Table: band gaps for crystals that contain zinc

Below are 8 crystals that contain zinc with their band gaps, as calculated in GPAW with HSE06@PBE. The structures used here come from an earlier relaxation with PBEsol. The mean atomic mass in the table comes straight from the formula, not from the calculations.

| crystal | mean atomic mass (u) | band gap (eV) |
|---|---|---|
| ZnCO3 (R-3c) | 25 | 5.848 |
| MgZnO2 (I-42d) | 30 | 3.788 |
| ZnCdGeO4 (Pmma) | 45 | 2.365 |
| ZnCd3SeS3 (R3m) | 72 | 2.061 |
| Zn3TeS2 (R3) | 65 | 2.022 |
| Zn4Cd8Te4Se5S3 (P1) | 90 | 1.515 |
| CaZnTeSe (R3m) | 78 | 1.375 |
| ZnTe (P6_422) | 96 | 1.280 |

In terms of band gap, ZnTe sits at the low end with 1.280 eV and ZnCO3 at the high end with 5.848 eV. There is a rough trend that the mean atomic mass is lower where the band gap is larger. The trend breaks for ZnCd3SeS3 and Zn3TeS2. ZnCd3SeS3 has a band gap of 2.061 eV and Zn3TeS2 one of 2.022 eV, yet the mean atomic mass is 72 u for ZnCd3SeS3 and 65 u for Zn3TeS2, so higher for ZnCd3SeS3.